Calculations with PBE in VASP gave the volume per atom and density of 9 crystals of space group I4/mmm that contain sulfur. The table shows the results. The mean atomic mass is set by the formula of each crystal. The calculations do not affect it.

```json
[
  {"crystal": "PbS", "volume per atom (Å³)": 27.10, "mean atomic mass (u)": 119.63, "density (g/cm³)": 7.330},
  {"crystal": "CaIr2S4", "volume per atom (Å³)": 23.11, "mean atomic mass (u)": 78.97, "density (g/cm³)": 5.674},
  {"crystal": "SnS3", "volume per atom (Å³)": 22.22, "mean atomic mass (u)": 53.72, "density (g/cm³)": 4.015},
  {"crystal": "Nb2Sn2S", "volume per atom (Å³)": 21.51, "mean atomic mass (u)": 91.06, "density (g/cm³)": 7.030},
  {"crystal": "SiS3", "volume per atom (Å³)": 19.28, "mean atomic mass (u)": 31.07, "density (g/cm³)": 2.676},
  {"crystal": "Mg2CdS3", "volume per atom (Å³)": 18.94, "mean atomic mass (u)": 42.87, "density (g/cm³)": 3.758},
  {"crystal": "Zn2BeS2O", "volume per atom (Å³)": 18.65, "mean atomic mass (u)": 36.65, "density (g/cm³)": 3.263},
  {"crystal": "Ga2SiS", "volume per atom (Å³)": 18.35, "mean atomic mass (u)": 49.90, "density (g/cm³)": 4.515},
  {"crystal": "Si4S", "volume per atom (Å³)": 16.52, "mean atomic mass (u)": 28.88, "density (g/cm³)": 2.902}
]
```

The volume per atom ranges from 16.52 Å³ for Si4S to 27.10 Å³ for PbS. Crystals with a larger volume per atom mostly have a higher mean atomic mass as well. An exception is SiS3. Its volume per atom of 19.28 Å³ is larger than the 18.35 Å³ of Ga2SiS. Its mean atomic mass of 31.07 u is lower than the 49.90 u of Ga2SiS. Among these crystals, 3 contain silicon. Their mean volume per atom is 18.05 Å³. For the rest it is 21.92 Å³.